For 16 crystals that contain selenium, the table shows density and formation energy. These are results of r2SCAN+D3(BJ) calculations run in the unnamed code. The mean atomic mass comes from the formula, not from the calculations.

<table>
<tr><th>crystal</th><th>mean atomic mass (u)</th><th>density (g/cm³)</th><th>formation energy (eV/atom)</th></tr>
<tr><td>InSe (P-6m2)</td><td>96.90</td><td>5.4</td><td>-0.666</td></tr>
<tr><td>ZrHfSe2S2 (P3m1)</td><td>81.96</td><td>5.7</td><td>-1.725</td></tr>
<tr><td>ZnCd3TeSe3 (R3m)</td><td>95.89</td><td>5.6</td><td>-0.679</td></tr>
<tr><td>Zr2Se3S (Cm)</td><td>75.24</td><td>5.0</td><td>-1.653</td></tr>
<tr><td>ZrHfV2Se8 (C2/m)</td><td>83.61</td><td>6.1</td><td>-1.146</td></tr>
<tr><td>GeSeS (P3m1)</td><td>61.22</td><td>4.8</td><td>-0.245</td></tr>
<tr><td>In2SeS (R3m)</td><td>85.17</td><td>5.1</td><td>-0.708</td></tr>
<tr><td>PtSnSe2S2 (P2/m)</td><td>89.31</td><td>6.6</td><td>-0.525</td></tr>
<tr><td>ZrSe2 (Pca2_1)</td><td>83.06</td><td>6.0</td><td>-1.453</td></tr>
<tr><td>Sb2TeSe2 (R-3m)</td><td>105.81</td><td>6.1</td><td>-0.194</td></tr>
<tr><td>Zn2AlAgSe4 (I-42m)</td><td>72.69</td><td>5.2</td><td>-0.761</td></tr>
<tr><td>Bi4Te2Se3S (Pm)</td><td>136.01</td><td>7.4</td><td>-0.350</td></tr>
<tr><td>As2Se3 (P2_1/c)</td><td>77.35</td><td>4.9</td><td>-0.134</td></tr>
<tr><td>ScSiSe3 (P-31m)</td><td>61.99</td><td>4.2</td><td>-1.227</td></tr>
<tr><td>Ga2Se5 (C2/m)</td><td>76.33</td><td>5.1</td><td>-0.464</td></tr>
<tr><td>PtTeSe (P3m1)</td><td>133.88</td><td>9.9</td><td>-0.415</td></tr>
</table>

The tendency is for the density to be higher in crystals whose mean atomic mass is higher. Not every pair follows the tendency. InSe has a higher mean atomic mass than ZrHfV2Se8 (96.90 u and 83.61 u), but its density is lower (5.4 g/cm³ and 6.1 g/cm³).

Volume per atom explains it. For InSe it is 29.562 Å³, for ZrHfV2Se8 only 22.856 Å³. Since density is mean atomic mass divided by this volume, InSe ends up less dense even with its heavier atoms. Of the crystals listed, PtTeSe has the highest density (9.9 g/cm³). The lowest belongs to ScSiSe3 (4.2 g/cm³).